## Distance to the site's neighbours and change in volume per atom for a set of silver-doped crystals that contain nitrogen

Here we give the distance to the site's neighbours and change in volume per atom of 13 silver-doped crystals that contain nitrogen. The values come from PBEsol calculations in the unnamed plane-wave code.

| crystal | crystal structure | defect | mean distance to neighbours (Å) | change in volume (%) |
|---|---|---|---|---|
| CuBC4N4 | P-43m | Ag-doped, cell of 40 atoms | 2.1698 | 4.17 |
| GaN | zinc blende | Ag-doped, cell of 32 atoms | 2.1586 | 1.78 |
| Cu3N | ReO3 type | Ag-doped, cell of 32 atoms | 2.0400 | 1.75 |
| ZnSiN2 | Pna2_1 | Ag-doped, cell of 32 atoms | 2.2023 | 1.65 |
| ZnGeN2 | Pna2_1 | Ag-doped, cell of 32 atoms | 2.2004 | 1.62 |
| Si3N4 | P31c | Ag-doped, cell of 56 atoms | 2.0420 | 1.57 |
| WN | WC type | Ag-doped, cell of 36 atoms | 2.3397 | 1.09 |
| MgCN2 | R-3m | Ag-doped, cell of 64 atoms | 2.3390 | 0.95 |
| Mg2PN3 | Cmc2_1 | Ag-doped, cell of 48 atoms | 2.2501 | 0.81 |
| Mg2InSbN4 | Pmn2_1 | Ag-doped, cell of 64 atoms | 2.2323 | 0.63 |
| HfN | rock salt | Ag-doped, cell of 54 atoms | 2.3787 | 0.57 |
| NbN | WC type | Ag-doped, cell of 54 atoms | 2.3797 | 0.36 |
| InN | wurtzite | Ag-doped, cell of 36 atoms | 2.2008 | 0.03 |

The change in volume per atom ranges from 0.03 % for Ag-doped InN to 4.17 % for Ag-doped CuBC4N4. In most cases, a crystal with a larger distance to the site's neighbours has a smaller change in volume per atom. This is a tendency, not a law. Ag-doped InN and Ag-doped WN are a counterexample. With 2.3397 Å against 2.2008 Å, Ag-doped WN has the larger distance to the site's neighbours. But its change in volume per atom is larger: 1.09 %, against 0.03 % for Ag-doped InN.